Here we look at 14 point defects in crystals that contain tin. Their distance to the site's neighbours and change in volume per atom, given in the table, come from calculations with LDA carried out in CP2K.

| crystal | crystal structure | defect | mean distance to neighbours (Å) | change in volume (%) |
|---|---|---|---|---|
| Cd2Sn2Sb3P | C2 | 12.5% Bi | 2.95 | 2.180 |
| GeSn | Imm2 | 10% As | 2.67 | 1.218 |
| Si5Sn3 | P3m1 | Mg-doped, cell of 32 atoms | 2.65 | 1.219 |
| Si3Ge9Sn4 | P3m1 | 25% In | 2.61 | -0.131 |
| SiSn | R3m | 20% Sb | 2.57 | 1.444 |
| Si2Sn | P3m1 | 4.17% Al | 2.52 | 0.477 |
| Si4Ge3Sn | Pmm2 | 6.25% P, +4.5% biaxial strain in the (010) plane | 2.51 | -0.192 |
| Si3Ge3Sn4 | Imm2 | 12.5% As | 2.50 | -1.206 |
| Si4Ge5Sn | I-4m2 | 25% Al | 2.47 | 2.178 |
| ZnSnSe2 | R3m | 14.3% Al | 2.36 | 0.328 |
| Si2GeSn | Pmm2 | 12.5% B, +1.5% biaxial strain in the (001) plane | 2.18 | -2.714 |
| SnO | P4/nmm | 12.5% N, +1.2% biaxial strain in the (001) plane | 2.18 | 0.236 |
| Ge3Sn | Pmn2_1 | 8.33% B | 2.12 | -6.188 |
| Si2Ge2SnC | P3m1 | 12.5% B, −2% biaxial strain in the (0001) plane | 1.60 | -0.954 |

The distance to the site's neighbours is largest for Cd2Sn2Sb3P with 12.5% Bi, at 2.95 Å, and smallest for Si2Ge2SnC with 12.5% B, at 1.60 Å. There is a general tendency for the distance to the site's neighbours to be larger in crystals whose change in volume per atom is larger, even if not every pair follows it. One exception is Si4Ge5Sn with 25% Al compared with Si3Ge9Sn4 with 25% In. Its change in volume per atom of 2.178 % exceeds the -0.131 % of Si3Ge9Sn4 with 25% In, while its distance to the site's neighbours of 2.47 Å is smaller than the 2.61 Å of Si3Ge9Sn4 with 25% In.